Computed density of states near the Fermi level, change in volume per atom and substitution energy for cadmium-doped crystals that contain carbon

The table lists the density of states near the Fermi level, change in volume per atom and substitution energy of 9 cadmium-doped crystals that contain carbon. All values were calculated with r2SCAN in the unnamed code.

| crystal | crystal structure | defect | DOS within 0.4 eV of the Fermi level (states/eV per atom) | change in volume (%) | substitution energy (eV) |
|---|---|---|---|---|---|
| TaC | rock salt | Cd-doped, cell of 54 atoms | 0.270 | 0.775 | 4.98 |
| TiV3Al2C2 | P3m1 | Cd-doped, cell of 32 atoms | 0.493 | 1.519 | 1.14 |
| Nb2AlC | P6_3/mmc | Cd-doped, cell of 32 atoms | 0.364 | 1.055 | 1.12 |
| Nb2GaC | P6_3/mmc | Cd-doped, cell of 32 atoms | 0.390 | 1.201 | 1.06 |
| Y3SnC | Pm-3m | Cd-doped, cell of 40 atoms | 0.370 | 0.246 | 1.04 |
| Sc6In2CN | Fm-3m | Cd-doped, cell of 40 atoms | 0.298 | 0.005 | 0.79 |
| Ti2InC | P6_3/mmc | Cd-doped, cell of 32 atoms | 0.370 | -0.017 | 0.61 |
| NaIn2TlC2 | P-6m2 | Cd-doped, cell of 24 atoms | 0.272 | 0.211 | 0.58 |
| Ti3AlC | Pm-3m | Cd-doped, cell of 35 atoms | 0.622 | 0.522 | 0.57 |

- The change in volume per atom is largest for Cd-doped TiV3Al2C2 (1.519 %) and smallest for Cd-doped Ti2InC (-0.017 %).
- Crystals with a higher substitution energy tend to have a larger change in volume per atom as well.
- Compare Cd-doped Sc6In2CN and Cd-doped Ti3AlC. The substitution energy is 0.79 eV for Cd-doped Sc6In2CN and 0.57 eV for Cd-doped Ti3AlC, so Cd-doped Sc6In2CN has the higher substitution energy. Still, its change in volume per atom of 0.005 % is smaller than the 0.522 % of Cd-doped Ti3AlC.
- Cd-doped Nb2GaC and Cd-doped Y3SnC have nearly the same substitution energy (1.06 eV and 1.04 eV) but clearly different change in volume per atom (1.201 % and 0.246 %).

The defects are neutral. Their energies are for atoms exchanged with the pure elements.